The table lists the longitudinal speed of sound and band gap of 7 crystals of space group P2_1/m, calculated with PBEsol in VASP.

```
crystal   longitudinal speed of sound (km/s)  band gap (eV)
HfTiSe4                                 3.99           0.21
TaNb                                    4.57           0.00
ZrHfS4                                  4.95           0.83
AgMo                                    5.04           0.00
GeSn2N4                                 5.76           0.54
MgZnCdO3                                6.06           0.97
Si2SnN4                                 7.98           2.19
```

On the whole, the longitudinal speed of sound and the band gap rise together: where the longitudinal speed of sound is higher, the band gap is mostly larger too. AgMo and HfTiSe4 go against this tendency. The longitudinal speed of sound of AgMo is higher (5.04 km/s against 3.99 km/s), while its band gap is smaller: 0.00 eV against 0.21 eV.